The table lists formation energy, density and mean nearest-neighbour distance for 14 crystals of space group P4/mmm that contain tellurium, calculated with r2SCAN in VASP. The mean atomic mass is fixed by the chemical formula rather than computed.

| crystal | mean atomic mass (u) | formation energy (eV/atom) | density (g/cm³) | mean nearest-neighbour distance (Å) |
|---|---|---|---|---|
| WTeO6 | 50.93 | -1.57 | 6.3 | 1.89 |
| Mg3SnTe2S2 | 63.87 | -0.92 | 4.4 | 2.75 |
| Li2AlPTe | 39.89 | -0.60 | 3.4 | 2.56 |
| Cd4Te2SeS | 101.98 | -0.47 | 6.8 | 2.92 |
| Sn2Pb2TeSe3 | 127.04 | -0.46 | 7.1 | 3.10 |
| Cd2TeS | 96.12 | -0.45 | 6.5 | 2.89 |
| SnPb3Te2S2 | 132.45 | -0.42 | 7.2 | 3.10 |
| Cd3PtTeSe3 | 112.10 | -0.38 | 8.2 | 2.81 |
| Zn3PtTeSe3 | 94.47 | -0.36 | 8.0 | 2.70 |
| Sn4Te3Se | 117.08 | -0.28 | 6.3 | 3.09 |
| Al2TeS | 53.41 | -0.27 | 4.1 | 2.78 |
| AlSnTe2 | 100.22 | -0.16 | 5.8 | 3.05 |
| AgSbTe2 | 121.21 | -0.04 | 7.1 | 3.03 |
| Hg3PtTeSe3 | 145.17 | 0.00 | 10.4 | 2.82 |

For the density, the two ends of the table are Li2AlPTe at 3.4 g/cm³ and Hg3PtTeSe3 at 10.4 g/cm³. Crystals with a higher mean atomic mass mostly have a higher density as well. Compare Sn4Te3Se with Zn3PtTeSe3. With 117.08 u, Sn4Te3Se has a higher mean atomic mass than Zn3PtTeSe3 (94.47 u), and still its density of 6.3 g/cm³ is lower than that of Zn3PtTeSe3, which is 8.0 g/cm³. The lower density of Sn4Te3Se comes from its larger volume per atom: 30.959 Å³ for Sn4Te3Se and 19.599 Å³ for Zn3PtTeSe3. This outweighs the heavier atoms of Sn4Te3Se. The density grows steadily along Zn3PtTeSe3 8.0 g/cm³, Cd3PtTeSe3 8.2 g/cm³, Hg3PtTeSe3 10.4 g/cm³, where a single element is replaced by the next one down its group. A mean density of 8.9 g/cm³ holds for the 3 crystals that contain platinum, compared with 5.9 g/cm³ for the others.